We calculated the density and lattice parameter a for 13 crystals of the Cu3Au type, using PBE in VASP, and collected the results in the table that follows. Unlike the other columns, the mean atomic mass follows from the formula alone.

| crystal | density (g/cm³) | a (Å) | mean atomic mass (u) |
|---|---|---|---|
| Au3S | 14.49 | 4.149 | 155.74 |
| YHf3 | 10.71 | 4.591 | 156.09 |
| TaGe3 | 9.42 | 4.127 | 99.71 |
| CsBi3 | 8.74 | 5.247 | 189.96 |
| Zr3N | 6.91 | 4.104 | 71.92 |
| TiZn3 | 6.72 | 3.921 | 61.00 |
| Zr3O | 6.48 | 4.202 | 72.42 |
| V3F | 5.54 | 3.720 | 42.96 |
| MoP3 | 5.49 | 3.861 | 47.22 |
| Ba3Co | 4.89 | 5.429 | 117.73 |
| Sc3Ge | 4.17 | 4.356 | 51.87 |
| CsCl3 | 3.15 | 5.015 | 59.81 |
| MgC3 | 2.88 | 3.263 | 15.08 |

Looking across the table, a higher density tends to come with a higher mean atomic mass. The tendency does not hold for every pair. TiZn3 has the higher density (6.72 g/cm³ against 4.89 g/cm³ for Ba3Co), yet its mean atomic mass of 61.00 u is lower than that of Ba3Co, at 117.73 u. Although the atoms in Ba3Co are heavier than those in TiZn3, the volume per atom is 40.0 Å³ against 15.1 Å³, and that extra room is what makes Ba3Co the less dense crystal. Likewise, if you compare V3F with CsCl3, you find that the density of V3F is higher, at 5.54 g/cm³ versus 3.15 g/cm³, but the mean atomic mass of V3F (42.96 u) is lower than that of CsCl3 (59.81 u). CsCl3 is less dense than V3F even though its atoms are heavier, and the reason is that they take up more room, with a volume per atom of 31.5 Å³ against 12.9 Å³.